## Surface energy and mean nearest-neighbour distance calculated for films with (001) faces

Using the unnamed code, we computed the surface energy and mean nearest-neighbour distance of 9 films with (001) faces at the r2SCAN level. The results are listed in the table.

| crystal | crystal structure | film | surface energy (J/m²) | mean nearest-neighbour distance (Å) |
|---|---|---|---|---|
| Zn2CuAs2O8(001) | P-1 | 6.3 Å | 0.35 | 1.743 |
| InP(001) | rock salt | 10.9 Å | 0.42 | 2.693 |
| TiO2(001) | P2_1/c | 10.0 Å | 0.90 | 1.833 |
| SrSi2(001) | P4_332 | 8.1 Å | 0.93 | 2.596 |
| Mg4VO5(001) | I4/m | 8.5 Å | 1.13 | 2.089 |
| MgAl2Cu(001) | Cmcm | 3.5 Å | 1.59 | 2.512 |
| Ti2AlO5(001) | Cmcm | 4.8 Å | 1.62 | 1.811 |
| Rh2WO6(001) | P4_2/mnm | 18.0 Å | 1.65 | 1.928 |
| NiSi(001) | Pnma | 14.0 Å | 2.05 | 2.260 |

The highest surface energy in the table belongs to NiSi(001) (2.05 J/m²) and the lowest surface energy to Zn2CuAs2O8(001) (0.35 J/m²). No systematic correlation between the surface energy and the mean nearest-neighbour distance is apparent in these data. MgAl2Cu(001) and Ti2AlO5(001) have nearly the same surface energy (1.59 J/m² and 1.62 J/m²) but clearly different values of the mean nearest-neighbour distance (2.512 Å and 1.811 Å).